For 13 point defects in crystals that contain oxygen, we calculated the maximum atomic spin moment and maximum gap near the Fermi level with BLYP, using SIESTA. The results are given below. The calculations start from structures previously relaxed with r2SCAN.

```
crystal,crystal structure,defect,max. spin moment of an atom (μB),max. gap near the Fermi level (eV)
AgReO4,I4_1/a,"Ag vacancy, cell of 47 atoms",0.1,2.28
LaAsO4,I4_1/a,"Sn-doped, cell of 24 atoms",0.1,3.81
Ba2ZrO4,I4/mmm,"Cs-doped, cell of 35 atoms",0.2,3.14
TiO2,rutile,6.25% Br,0.2,2.10
MgScGaO4,R3m,"Li-doped, cell of 28 atoms",0.2,3.33
MgAlInO4,Imma,"In vacancy, cell of 27 atoms",0.4,2.76
Lu2TaNbO8,P2,"Br-doped, cell of 24 atoms",0.7,3.15
CdSnO3,R-3,"N-doped, cell of 40 atoms",0.7,0.68
SnO2,Pbcn,"Sn vacancy, cell of 47 atoms",0.7,0.75
MgTiO3,C2/m,"O vacancy (3-fold site), cell of 29 atoms",0.7,2.20
La2O3,P-3m1,"Ge-doped, cell of 30 atoms",0.9,1.24
MgZnO2,P3m1,"Ni-doped, cell of 36 atoms",1.5,0.92
Fe2Se3O9,P6_3/m,"O interstitial, cell of 29 atoms",3.9,0.23
```

The maximum gap near the Fermi level is largest for Sn-doped LaAsO4 (3.81 eV) and smallest for the O interstitial in Fe2Se3O9 (0.23 eV). The maximum gap near the Fermi level mostly decreases as the maximum atomic spin moment increases. The trend does not hold for Br-doped Lu2TaNbO8 and TiO2 with 6.25% Br. Although the maximum atomic spin moment of Br-doped Lu2TaNbO8 is larger (0.7 μB compared with 0.2 μB), its maximum gap near the Fermi level is larger, at 3.15 eV against 2.10 eV. The comparison of Li-doped MgScGaO4 with the Ag vacancy in AgReO4 gives another counterexample. Of the two, Li-doped MgScGaO4 has the larger maximum atomic spin moment, 0.2 μB against 0.1 μB. Its maximum gap near the Fermi level, however, is larger than that of the Ag vacancy in AgReO4, 3.33 eV against 2.28 eV.